The minimum direct gaps given below for 9 crystals that contain sulfur were obtained from revPBE calculations performed with Quantum ESPRESSO. The atomic positions and cell parameters used were those obtained from a previous r2SCAN relaxation. The mean atomic mass is fixed by the chemical formula and is therefore not a result of the calculations.

| crystal | structure | minimum direct gap (eV) | mean atomic mass (u) |
|---|---|---|---|
| Pb6SeS5 | C2/m | 0.496 | 124 |
| InS | I4/mcm | 0.265 | 73 |
| MgCd2HgS4 | P3m1 | 0.887 | 72 |
| Zn3Cd3TeS5 | P3m1 | 0.368 | 68 |
| MgZnCd2S4 | P3m1 | 1.655 | 55 |
| HfP2S6 | Fdd2 | 2.482 | 48 |
| KYS2 | R-3m | 3.112 | 48 |
| Na3SbS4 | I-43m | 2.086 | 40 |
| TiP2S6 | Fdd2 | 1.453 | 34 |

The values of minimum direct gap span the interval between 0.265 eV, for InS, and 3.112 eV, for KYS2. On the whole, the mean atomic mass tends to be lower where the minimum direct gap is larger. HfP2S6 and TiP2S6 provide a counterexample. The minimum direct gap of HfP2S6 is larger (2.482 eV against 1.453 eV), but the mean atomic mass of HfP2S6 is higher (48 u against 34 u).